For 14 crystals that contain cadmium, the table gives the band gap and formation energy. The values come from calculations with PBE, carried out in VASP. The mean atomic mass in the table comes from the chemical formula, not from the calculations. Band gaps calculated with PBE are usually smaller than measured ones.

| crystal | band gap (eV) | formation energy (eV/atom) | mean atomic mass (u) |
|---|---|---|---|
| Mg12In2CdAg (I4/mmm) | 0.00 | -0.080 | 46.35 |
| Cd2NiAuPb2 (F222) | 0.00 | 0.020 | 149.15 |
| YCd4SbS2O2 (P4/mmm) | 0.00 | -0.790 | 75.64 |
| CdHg4TeSe4 (Imm2) | 0.00 | -0.259 | 135.83 |
| Cd2Hg2SeS3 (R3m) | 0.00 | -0.375 | 100.14 |
| Cd2BiAsS6 (P-31m) | 0.00 | -0.170 | 70.11 |
| ZnCd2Pt (Pmm2) | 0.00 | -0.170 | 121.32 |
| Ba4TlCdSn2 (R-3m) | 0.00 | -0.503 | 137.94 |
| MnCdPI (P3m1) | 0.00 | -0.071 | 81.31 |
| Cd10TeSe8S (C222) | 0.50 | -0.602 | 95.78 |
| Cd3Se2S (Cc) | 0.64 | -0.623 | 87.87 |
| SrCd2P2 (P-3m1) | 0.71 | -0.606 | 74.88 |
| MgZnCd2Te4 (I-4) | 1.09 | -0.558 | 103.11 |
| Ca2MgCdO4 (P3m1) | 1.33 | -2.323 | 35.11 |

The formation energy is highest for Cd2NiAuPb2 (0.020 eV/atom). It is lowest for Ca2MgCdO4 (-2.323 eV/atom). On the whole, the crystals with the higher formation energy are those with the smaller band gap. One exception is MgZnCd2Te4. Its formation energy of -0.558 eV/atom exceeds the -0.790 eV/atom of YCd4SbS2O2, but its band gap (1.09 eV) is larger than that of YCd4SbS2O2 (0.00 eV).